The values of band gaps shown here for 6 crystals with the wurtzite structure come from WC calculations carried out in Elk. Before these calculations, all structures had been relaxed using PBEsol. The mean atomic mass was worked out from the formula of each crystal, not from the calculations.

| crystal | mean atomic mass (u) | band gap (eV) |
|---|---|---|
| BN | 12.41 | 5.0 |
| AlN | 20.49 | 4.1 |
| BP | 20.89 | 0.9 |
| BAs | 42.87 | 1.0 |
| MgSe | 51.64 | 2.5 |
| BSb | 66.28 | 0.7 |

In this set, BSb has the smallest band gap, at 0.7 eV, and BN the largest band gap, at 5.0 eV. On the whole, crystals with a higher mean atomic mass have a smaller band gap, though the trend is not strict.

One exception is MgSe against BP: MgSe has the higher mean atomic mass (51.64 u against 20.89 u), yet its band gap is larger, at 2.5 eV compared with 0.9 eV. Replacing one element by the one below it in its group gives the series BN 5.0 eV, BP 0.9 eV, BAs 1.0 eV, BSb 0.7 eV, and the band gap follows no consistent direction. The mean atomic mass of AlN and of BP is nearly identical, at 20.49 u and 20.89 u, yet the band gap is 4.1 eV for AlN and 0.9 eV for BP.

WC tends to give band gaps that are smaller than those measured.